Crystals of three elements: formation energy, density and volume per atom

For this part of the report, 11 crystals of three elements were calculated with HSE06 in the unnamed code, and their formation energy, density and volume per atom are given in the table. No calculation was needed for the mean atomic mass, as it was obtained from the formula of each crystal.

<table>
<tr><th>crystal</th><th>structure</th><th>formation energy (eV/atom)</th><th>density (g/cm³)</th><th>volume per atom (Å³)</th><th>mean atomic mass (u)</th></tr>
<tr><td>AlNi4Ge3</td><td>Im-3m</td><td>−0.253</td><td>8.2</td><td>12.172</td><td>60.0</td></tr>
<tr><td>MgZr2O5</td><td>Cmcm</td><td>−3.368</td><td>4.4</td><td>13.402</td><td>35.8</td></tr>
<tr><td>WMo3O12</td><td>P4</td><td>−1.915</td><td>5.0</td><td>13.860</td><td>41.5</td></tr>
<tr><td>VMoGe4</td><td>Cmme</td><td>−0.155</td><td>8.3</td><td>14.564</td><td>72.9</td></tr>
<tr><td>CaPb3F8</td><td>Pm-3m</td><td>−2.803</td><td>6.8</td><td>16.558</td><td>67.8</td></tr>
<tr><td>Zn6SeS5</td><td>C2/m</td><td>−0.630</td><td>5.2</td><td>16.804</td><td>52.6</td></tr>
<tr><td>Lu2AlSi2</td><td>Immm</td><td>−0.742</td><td>7.5</td><td>19.105</td><td>86.6</td></tr>
<tr><td>In4CoPd</td><td>P4/mmm</td><td>−0.118</td><td>8.4</td><td>20.551</td><td>104.1</td></tr>
<tr><td>Zn3HgSe4</td><td>Cm</td><td>−0.714</td><td>6.0</td><td>24.660</td><td>89.1</td></tr>
<tr><td>Mg5Te4S</td><td>I-4m2</td><td>−1.120</td><td>3.5</td><td>31.168</td><td>66.4</td></tr>
<tr><td>Ba7CaPb16</td><td>Pm</td><td>−0.525</td><td>7.9</td><td>37.761</td><td>179.9</td></tr>
</table>

I found that a higher formation energy usually went together with a higher density. Zn6SeS5 and CaPb3F8 went against this. With −0.630 eV/atom, Zn6SeS5 had a higher formation energy than CaPb3F8, which had −2.803 eV/atom. Even so, the density of Zn6SeS5, 5.2 g/cm³, was lower than that of CaPb3F8, 6.8 g/cm³. The highest density in the table was found for In4CoPd, at 8.4 g/cm³, while the lowest density was that of Mg5Te4S, at 3.5 g/cm³.